# Crystals that contain tin: Poisson's ratio, shear modulus and elastic constant C11

We ran PET-MAD-S 1.6+D3(BJ) calculations in UPET for 15 crystals that contain tin. The table shows the resulting Poisson's ratio, shear modulus and elastic constant C11.

<table>
<tr><th>crystal</th><th>structure</th><th>Poisson's ratio</th><th>shear modulus (GPa)</th><th>C11 (GPa)</th></tr>
<tr><td>TiSnS4</td><td>I-4</td><td>0.2395</td><td>12.80</td><td>29.72</td></tr>
<tr><td>Mg2Sn</td><td>antifluorite</td><td>0.2033</td><td>33.92</td><td>84.83</td></tr>
<tr><td>ZrSn3Se8</td><td>P-3m1</td><td>0.2690</td><td>19.49</td><td>102.51</td></tr>
<tr><td>Ba2SnPbF8</td><td>P4mm</td><td>0.2824</td><td>20.31</td><td>108.22</td></tr>
<tr><td>Sn3Se4S2</td><td>R3</td><td>0.2739</td><td>20.00</td><td>112.85</td></tr>
<tr><td>TiSnSe4</td><td>P3m1</td><td>0.2666</td><td>19.52</td><td>115.61</td></tr>
<tr><td>TiSnSe3S</td><td>P3m1</td><td>0.2508</td><td>23.42</td><td>115.75</td></tr>
<tr><td>HfSnSe3S</td><td>P3m1</td><td>0.2568</td><td>21.36</td><td>117.75</td></tr>
<tr><td>SiSnSe3S</td><td>P3m1</td><td>0.2686</td><td>20.25</td><td>122.45</td></tr>
<tr><td>ZrSn3S8</td><td>P-3m1</td><td>0.2539</td><td>22.24</td><td>123.38</td></tr>
<tr><td>HfSn3SeS7</td><td>P3m1</td><td>0.2580</td><td>21.13</td><td>128.51</td></tr>
<tr><td>PtSn3S8</td><td>P-3m1</td><td>0.2461</td><td>26.05</td><td>142.72</td></tr>
<tr><td>Pt3SnS8</td><td>P-3m1</td><td>0.2296</td><td>32.28</td><td>166.41</td></tr>
<tr><td>Si2Ge2SnC</td><td>P3m1</td><td>0.2437</td><td>55.09</td><td>170.40</td></tr>
<tr><td>GeSnO4</td><td>P-42_1m</td><td>0.2784</td><td>115.16</td><td>278.20</td></tr>
</table>

Crystals with a higher shear modulus tend to have a higher elastic constant C11 as well. Take Mg2Sn and SiSnSe3S. The shear modulus of Mg2Sn is higher (33.92 GPa vs. 20.25 GPa), but its elastic constant C11 is lower (84.83 GPa vs. 122.45 GPa). This goes against the trend. TiSnS4 has the lowest elastic constant C11 of all entries. GeSnO4 has the highest elastic constant C11.